This log entry collects the formation energy and mean nearest-neighbour distance of 11 crystals of space group P4/mmm, calculated at the PBEsol level in VASP 6.6.1. For reference, the mean atomic mass is read off the formula rather than calculated.

| crystal | mean atomic mass (u) | formation energy (eV/atom) | mean nearest-neighbour distance (Å) |
|---|---|---|---|
| CaZnGe2O6 | 35 | −1.7217 | 2.00 |
| BaTiSO2 | 50 | −2.4653 | 2.28 |
| TaO2F | 58 | −2.9228 | 1.96 |
| Ti3Ni2Mo | 59 | −0.3044 | 2.60 |
| Sr6CSN2 | 60 | −0.3707 | 2.68 |
| ScRuBi2O6 | 66 | −1.5371 | 2.12 |
| Ag2ClF | 68 | −0.6265 | 2.50 |
| MnCo6Pt | 75 | 0.0490 | 2.47 |
| Ag4BrCl3 | 77 | −0.2670 | 2.91 |
| LaVZn2 | 80 | 0.0664 | 2.73 |
| SmGd2AlN | 101 | −0.8770 | 2.60 |

Range of mean nearest-neighbour distance: from 1.96 Å for TaO2F up to 2.91 Å for Ag4BrCl3. Set side by side, mean nearest-neighbour distance and formation energy mostly move in the same direction, a larger mean nearest-neighbour distance going with a higher formation energy. Not every pair follows the tendency. The mean nearest-neighbour distance of Sr6CSN2 is larger than that of MnCo6Pt (2.68 Å versus 2.47 Å), while its formation energy of −0.3707 eV/atom is lower than the 0.0490 eV/atom of MnCo6Pt.